Results for crystals of space group Amm2: volume per atom, density and band gap

Using CP2K with LDA, we computed volume per atom, density and band gap for 17 crystals of space group Amm2. The values follow. Only the mean atomic mass is not a calculated quantity, as it is set by the formula.

```
crystal    volume per atom (Å³)  mean atomic mass (u)  density (g/cm³)  band gap (eV)
Mg6SnP                   21.571                  36.9             2.84           0.00
Cd2SeS                   22.257                  84.0             6.26           0.00
AgGaS2                   20.906                  60.4             4.80           0.00
AlB5As6                  18.604                  44.2             3.95           0.00
Si7C                     16.858                  26.1             2.57           0.00
ScBN2                     9.239                  20.9             3.76           0.00
AlCuSe2                  19.414                  62.1             5.31           0.00
ZnHg3S4                  23.133                  99.4             7.14           0.00
ZnHg3Se4                 26.463                 122.9             7.71           0.00
ZnHg3Te4                 32.239                 147.2             7.58           0.00
AlB3As4                  15.484                  44.9             4.81           0.41
Al4Sb3As                 26.808                  68.5             4.24           0.57
Zn3HgTe4                 28.906                 113.4             6.51           0.66
SnSiO3                   12.495                  39.0             5.18           0.77
B2PN                     12.027                  16.7             2.30           0.87
AlGa2InP4                21.032                  50.6             4.00           1.00
ScAl3N4                  11.469                  22.7             3.29           3.12
```

ZnHg3Se4 shows the highest density here (7.71 g/cm³), while B2PN shows the lowest (2.30 g/cm³). Crystals whose density is higher tend to have a higher mean atomic mass as well.

One case against the tendency is SnSiO3 versus Al4Sb3As: density 5.18 g/cm³ against 4.24 g/cm³, but mean atomic mass 39.0 u against 68.5 u, so the mean atomic mass of SnSiO3 is lower. Al4Sb3As has the heavier atoms, yet it is less dense than SnSiO3. This is because each atom takes up more room (26.808 Å³ against 12.495 Å³). Crystals that contain mercury (4 in all) average 7.23 g/cm³ in density, against 4.10 g/cm³ for the remaining ones. Going down the group, the density changes direction: ZnHg3S4 7.14 g/cm³, ZnHg3Se4 7.71 g/cm³, ZnHg3Te4 7.58 g/cm³.